# Computed substitution energy and density of states near the Fermi level of point defects in crystals that contain selenium

The following 14 point defects in crystals that contain selenium were calculated with rev-vdW-DF2. The program was VASP. The table shows their substitution energy and density of states near the Fermi level.

| crystal | crystal structure | defect | substitution energy (eV) | DOS within 0.4 eV of the Fermi level (states/eV per atom) |
|---|---|---|---|---|
| TiTeSe | P-6m2 | Sb-doped, cell of 24 atoms | 0.99 | 0.735 |
| NbSe2 | P-6m2 | Br-doped, cell of 36 atoms | −0.64 | 0.730 |
| NbMoSe4 | P-6m2 | In-doped, cell of 24 atoms | 3.91 | 0.710 |
| NbMoSe2S2 | P-6m2 | Cr-doped, cell of 24 atoms | 0.77 | 0.522 |
| ZrWTe3Se | P3m1 | Nb-doped, cell of 24 atoms | 1.05 | 0.502 |
| VSnSe2S2 | P-3m1 | Sb-doped, cell of 24 atoms | 0.98 | 0.483 |
| ZrTiSeS3 | P3m1 | Bi-doped, cell of 24 atoms | 1.92 | 0.427 |
| TaMoSe3S | P3m1 | N-doped, cell of 24 atoms | 1.95 | 0.424 |
| TaMoSe4 | P-6m2 | Nb-doped, cell of 24 atoms | −0.21 | 0.373 |
| NbMo3Se8 | P-6m2 | P-doped, cell of 36 atoms | 1.22 | 0.349 |
| ZrTiTeSe3 | Pm | Sn-doped, cell of 24 atoms | 2.69 | 0.341 |
| TaMoSe2S2 | P-6m2 | Bi-doped, cell of 24 atoms | 4.63 | 0.294 |
| PtSe2 | CdI2 type | Ti-doped, cell of 27 atoms | −1.56 | 0.286 |
| AlCuSe2 | Amm2 | Si-doped, cell of 36 atoms | 1.43 | 0.215 |

At the top of the range lies Sb-doped TiTeSe, with a density of states near the Fermi level of 0.735 states/eV per atom. At the bottom lies Si-doped AlCuSe2, with 0.215 states/eV per atom. Knowing the density of states near the Fermi level of a crystal in this table does not tell us much about its substitution energy. We may divide the table into two groups. The 4 crystals that contain niobium have a mean density of states near the Fermi level of 0.578 states/eV per atom. The others have one of 0.408 states/eV per atom. All defects considered here are neutral. Energies are given for atoms exchanged with the pure elements.